**Work function and mean nearest-neighbour distance of films with (11-20) faces that contain aluminium**

Below you'll find the work function and mean nearest-neighbour distance of 15 films with (11-20) faces that contain aluminium. Everything was calculated in VASP at the PBE level.

```
crystal,crystal structure,film,work function (eV),mean nearest-neighbour distance (Å)
GaAlN2(11-20),R-3m,5.9 Å,4.72,1.93
Al4P2S2O(11-20),–,"8 Å, O at the surface",4.79,2.19
Al4P2S3(11-20),–,"8 Å, S at the surface",5.50,2.29
AlCoCu(11-20),P3m1,4.0 Å,4.30,2.42
AlNiCu2(11-20),P3m1,8.0 Å,4.29,2.43
AlCoAg(11-20),P3m1,4.2 Å,4.24,2.48
Al3Ni(11-20),R-3m,7.2 Å,4.23,2.49
AlCuAg(11-20),R3m,5.7 Å,4.10,2.52
AlRuW(11-20),P3m1,7.1 Å,4.22,2.56
TaAl(11-20),WC type,4.4 Å,3.86,2.72
Al2GaAg3(11-20),–,"9 Å, Ga at the surface",4.07,2.73
TiAl(11-20),WC type,8.6 Å,3.37,2.74
Al2InAg3(11-20),–,"9 Å, In at the surface",3.92,2.77
Al(11-20),hcp,21.5 Å,4.10,2.80
Mg2Sc4Al3(11-20),–,"7 Å, Mg at the surface",3.95,2.90
```

Al4P2S3(11-20) has the largest work function here, 5.50 eV. At the other end is TiAl(11-20), with 3.37 eV. Work function and mean nearest-neighbour distance mostly pull in opposite directions in this table. It doesn't hold for Al(11-20) compared with TaAl(11-20). Its work function is larger (4.10 eV against 3.86 eV), yet its mean nearest-neighbour distance, at 2.80 Å, is larger than that of TaAl(11-20), at 2.72 Å. Compare Mg2Sc4Al3(11-20) with TiAl(11-20) as well: Mg2Sc4Al3(11-20) has a larger work function, 3.95 eV against 3.37 eV, and still its mean nearest-neighbour distance of 2.90 Å is larger than the 2.74 Å we get for TiAl(11-20).